Change in volume per atom, substitution energy and distance to the site's neighbours of point defects in crystals that contain oxygen from calculation

This table holds calculated values, not measured ones: the change in volume per atom, substitution energy and distance to the site's neighbours of 11 point defects in crystals that contain oxygen, obtained with MACE-MPA-0+D3(BJ) in MACE 0.3.16.

```
crystal	crystal structure	defect	change in volume (%)	substitution energy (eV)	mean distance to neighbours (Å)
AlGaCu2O4	P-3m1	Si-doped, cell of 32 atoms	-1.85	-1.6	1.82
BeO	wurtzite	H-doped, cell of 72 atoms	-0.53	5.4	1.72
AlCuO2	R-3m	Zn-doped, +0.8% biaxial strain in the (0001) plane, cell of 28 atoms	0.16	4.7	2.06
Mg3ZnO4	P4/mmm	Al-doped, cell of 32 atoms	0.30	-1.5	1.95
HfTiO4	P2_1/m	N-doped, cell of 48 atoms	0.38	4.1	1.91
HfSnO4	Cmmm	In-doped, −0.8% biaxial strain in the (010) plane, cell of 24 atoms	0.90	7.3	2.14
Mg2GeO4	spinel	In-doped, cell of 56 atoms	1.74	1.4	2.05
GaCuO2	Pna2_1	S-doped, cell of 32 atoms	2.22	1.4	2.22
AlIn3O6	R3	Zr-doped, cell of 40 atoms	3.13	-0.7	2.11
Ca2Ga2O5	Ima2	S-doped, cell of 36 atoms	4.78	3.7	2.25
Si3GeO8	Cmmm	Sb-doped, cell of 24 atoms	7.68	5.4	1.99
```

Of all the crystals here, Sb-doped Si3GeO8 has the largest change in volume per atom (7.68 %), while Si-doped AlGaCu2O4 has the smallest (-1.85 %). As a tendency, the change in volume per atom and the distance to the site's neighbours rise together in this table.

The tendency does not hold for Sb-doped Si3GeO8 and In-doped HfSnO4. The change in volume per atom of Sb-doped Si3GeO8 is 7.68 % and that of In-doped HfSnO4 is 0.90 %, but the distance to the site's neighbours of Sb-doped Si3GeO8, 1.99 Å, is smaller than the 2.14 Å of In-doped HfSnO4. A further exception is N-doped HfTiO4. Its change in volume per atom is larger than that of Zn-doped AlCuO2 (0.38 % against 0.16 %), yet its distance to the site's neighbours is smaller (1.91 Å against 2.06 Å). For these neutral defects, the energies refer to atoms exchanged with the pure elements.